### Point defects in crystals that contain selenium: maximum shift of a host atom, defect formation energy and outward shift of the neighbours

The following table gathers the maximum shift of a host atom, defect formation energy and outward shift of the neighbours of 10 point defects in crystals that contain selenium. All values come from calculations with PET-MAD-S 1.6, carried out in UPET.

```
crystal    crystal structure                                                                                              defect  max. shift of a host atom (Å)  defect formation energy (eV)  mean outward shift of neighbours (Å)
HfTeSe                     –                                                                 Te vacancy, sheet, cell of 35 atoms                            0.4                         1.749                                  0.40
Mg2SeS                  C2/m                              S vacancy, −2.4% biaxial strain in the (11-20) plane, cell of 71 atoms                            0.3                         3.924                                  0.27
Ga2TeSe                    –                                  Se-on-Ga antisite (next to 1 Ga and 3 Se), sheet, cell of 36 atoms                            0.4                         2.227                                  0.18
CdPbSe2                 R-3m                                                                        Pb vacancy, cell of 27 atoms                            0.1                         1.892                                  0.11
Zn3CdSeS3               P3m1  Se-on-S antisite (next to 3 Cd and 1 Zn), +3% biaxial strain in the (0001) plane, cell of 32 atoms                            0.1                         0.331                                  0.08
GeSnSeS                  R3m                                                                  Se-on-S antisite, cell of 28 atoms                            0.1                         0.086                                  0.04
PdSe2                   Pa-3                                                                 Pd-on-Se antisite, cell of 24 atoms                            0.2                         0.489                                  0.03
Pb3SeS2                 Immm                                                                         S vacancy, cell of 29 atoms                            0.2                         2.876                                 -0.01
Sb2Se3                     –                                            Se-on-Sb antisite (6-fold site), sheet, cell of 30 atoms                            0.3                         2.047                                 -0.13
Pb3TeSe2                P2/m                                                                        Te vacancy, cell of 23 atoms                            0.6                         2.213                                 -0.24
```

The outward shift of the neighbours does not appear to follow the defect formation energy in any clear way across this table. The outward shift of the neighbours ranges from -0.24 Å for the Te vacancy in Pb3TeSe2 up to 0.40 Å for the Te vacancy in HfTeSe. Although the defect formation energy of the Se-on-Ga antisite in Ga2TeSe, 2.227 eV, is close to that of the Te vacancy in Pb3TeSe2, 2.213 eV, the outward shift of the neighbours of the two is clearly different: 0.18 Å against -0.24 Å. For the 3 crystals that contain lead, the mean outward shift of the neighbours is -0.05 Å, and for all the others it is 0.12 Å.